## Computed density and volume per atom for crystals of two elements

Below are calculated values for 8 crystals of two elements. The table gives the density and volume per atom, computed with PBE+D3 in ABINIT.

| crystal | structure | density (g/cm³) | volume per atom (Å³) |
|---|---|---|---|
| LiO | P4/mmm | 2.7 | 7.16 |
| MgB2 | P6/mmm | 2.7 | 9.37 |
| ZrB2 | P6/mmm | 6.2 | 10.08 |
| SnO2 | P4_2/mnm | 6.7 | 12.38 |
| LaN | P4/nmm | 7.1 | 17.85 |
| TiRh | P4/mmm | 8.7 | 14.43 |
| PtSn | NiAs type | 12.9 | 20.16 |
| PdPt | R-3m | 16.9 | 14.85 |

In general, a larger volume per atom goes with a higher density. An exception to the trend: LaN has a larger volume per atom than TiRh (17.85 Å³ against 14.43 Å³), but a lower density (7.1 g/cm³ against 8.7 g/cm³). We compute density from two numbers: the mean atomic mass and the volume per atom. The mass in u divided by the volume in Å³, times 1.6605, gives g/cm³. The volume per atom is largest for PtSn (20.16 Å³) and smallest for LiO (7.16 Å³).